## Crystals of three elements: calculated band gaps

The table below lists the band gaps of 11 crystals of three elements, calculated with B3LYP in VASP. Before these calculations, all structures had been relaxed with PBE. Unlike the other columns, the mean atomic mass requires no calculation, as it is fixed by the formula.

| crystal | structure | mean atomic mass (u) | band gap (eV) |
|---|---|---|---|
| Y2ZrO5 | Cmcm | 43.63 | 6.212 |
| LaCuO2 | R-3m | 58.61 | 4.454 |
| SiCO4 | C222_1 | 17.35 | 8.666 |
| ZrHf3O8 | Cmmm | 62.89 | 5.671 |
| NbPO5 | P4/nmm | 29.12 | 5.096 |
| ZrSn3O8 | P2 | 47.95 | 4.073 |
| LaNbO4 | P-4m2 | 49.30 | 3.040 |
| NaLiC2 | Imm2 | 13.49 | 5.304 |
| NbCuO3 | R-3c | 40.89 | 1.742 |
| MgZnO2 | P-4m2 | 30.42 | 3.985 |
| LaYCl6 | P-6 | 55.06 | 5.862 |

At 8.666 eV, the band gap of SiCO4 is the largest in the set. At the other end, NbCuO3 has a band gap of 1.742 eV. In this table, the mean atomic mass and the band gap show no clear relationship. Averaged over the 3 crystals that contain niobium, the band gap is 3.293 eV. The remaining crystals average 5.528 eV.